Formation energy and minimum direct gap for a set of crystals of two elements

This table gives calculated values of formation energy and minimum direct gap for 17 crystals of two elements. The calculations were done with r2SCAN in GPAW. The mean atomic mass in the table is not a result of the calculations. It follows directly from the chemical formula.

| crystal | structure | mean atomic mass (u) | formation energy (eV/atom) | minimum direct gap (eV) |
|---|---|---|---|---|
| HfO2 | I4_1/amd | 70.16 | -3.76 | 5.3 |
| ZrO2 | Pbca | 41.07 | -3.71 | 4.4 |
| TiO2 | P3_121 | 26.62 | -3.16 | 4.0 |
| SiO2 | P6_422 | 20.03 | -2.92 | 6.5 |
| ScN | rock salt | 29.48 | -2.20 | 1.3 |
| NaI | rock salt | 74.95 | -1.61 | 4.4 |
| ZrSe2 | Pca2_1 | 83.06 | -1.44 | 1.1 |
| BN | wurtzite | 12.41 | -1.30 | 9.0 |
| CdSe | P3_221 | 95.69 | -0.67 | 1.0 |
| HfC | P6_3mc | 95.25 | -0.59 | 1.2 |
| InSe | I4/mcm | 96.90 | -0.56 | 0.2 |
| OsSi | P2_13 | 109.16 | -0.37 | 0.7 |
| Mg3Bi2 | P-3m1 | 98.17 | -0.32 | 0.5 |
| WSe3 | P-42_1m | 105.19 | -0.09 | 1.1 |
| Si9Ge | I-4 | 32.54 | 0.00 | 1.5 |
| P2Se5 | Fdd2 | 65.26 | 0.06 | 0.9 |
| Si11Sn | Cm | 35.64 | 0.15 | 0.3 |

Of the crystals in the table, Si11Sn has the highest formation energy, at 0.15 eV/atom, and HfO2 has the lowest, at -3.76 eV/atom. There is a tendency here: the higher the formation energy, the smaller the minimum direct gap. It does not hold for every pair. Compared with TiO2, BN has the higher formation energy (-1.30 eV/atom against -3.16 eV/atom), yet its minimum direct gap of 9.0 eV is larger than the 4.0 eV of TiO2. Averaged over the 4 crystals that contain oxygen, the formation energy is -3.39 eV/atom, compared with -0.69 eV/atom for the remaining crystals.